## Crystals of space group P-3m1: maximum zone-centre phonon frequency without LO shift, minimum optical phonon frequency and volume per atom

Let's look at 9 crystals of space group P-3m1. We use VASP with r2SCAN to calculate their maximum zone-centre phonon frequency without LO shift, minimum optical phonon frequency and volume per atom, and the table sums them up.

| crystal | max. phonon at Γ, no LO shift (cm⁻¹) | min. optical phonon at Γ (cm⁻¹) | volume per atom (Å³) |
|---|---|---|---|
| Ca2MgTe3 | 244.42 | 64.9 | 30.416 |
| CaCd2As2 | 188.21 | 65.3 | 24.280 |
| YScN2 | 616.60 | 91.0 | 13.051 |
| Sr2CaS3 | 293.13 | 92.3 | 26.138 |
| MgSn2Se2S | 255.28 | 34.2 | 24.318 |
| Al2Cu | 354.46 | 164.8 | 14.255 |
| Gd2SeO2 | 439.85 | 103.6 | 18.040 |
| Sr2CaO3 | 477.86 | 101.0 | 16.113 |
| MgCd2Se2S | 290.30 | 66.3 | 21.286 |

When the maximum zone-centre phonon frequency without LO shift goes up, the volume per atom mostly goes down. Compare Sr2CaS3 with CaCd2As2. With 293.13 cm⁻¹ against 188.21 cm⁻¹, Sr2CaS3 has the higher maximum zone-centre phonon frequency without LO shift, yet its volume per atom of 26.138 Å³ comes out larger than the 24.280 Å³ we find for CaCd2As2. Among these crystals, 3 contain magnesium. Their volume per atom averages 25.340 Å³, compared with 18.646 Å³ for the others. Of all these crystals, YScN2 shows the smallest volume per atom at 13.051 Å³, while Ca2MgTe3 reaches 30.416 Å³, the largest volume per atom here.